Volume per atom and density across crystals that contain scandium

For 8 crystals that contain scandium I calculated the volume per atom and density with PBE, using VASP, and collected the results in the table below. Unlike the other columns, the mean atomic mass is simply worked out from the formula.

```
crystal,structure,volume per atom (Å³),mean atomic mass (u),density (g/cm³)
ScAl2N3,P-62m,16.30,23.49,2.39
ScPdC4,F-43m,10.64,33.24,5.19
Sc3SiF,P6_3/mmc,16.63,36.39,3.63
ScCl5,P6/mmm,25.36,37.03,2.42
Sc3AlP,Pm,23.02,38.56,2.78
Sc3Ge,Fm-3m,20.57,51.87,4.19
Sc2AsSe,P-4m2,28.06,60.95,3.61
Y2ScAs3,R-3m,29.37,74.59,4.22
```

On the whole, volume per atom and mean atomic mass rise together here. Where the volume per atom is larger, the mean atomic mass is usually higher as well. For ScCl5 and Sc3Ge, the volume per atom is 25.36 Å³ and 20.57 Å³, and the mean atomic mass is 37.03 u and 51.87 u. Here the crystal with the larger volume per atom has the lower mean atomic mass, against the tendency. If you sort by volume per atom, Y2ScAs3 comes out on top with 29.37 Å³ and ScPdC4 at the bottom with 10.64 Å³.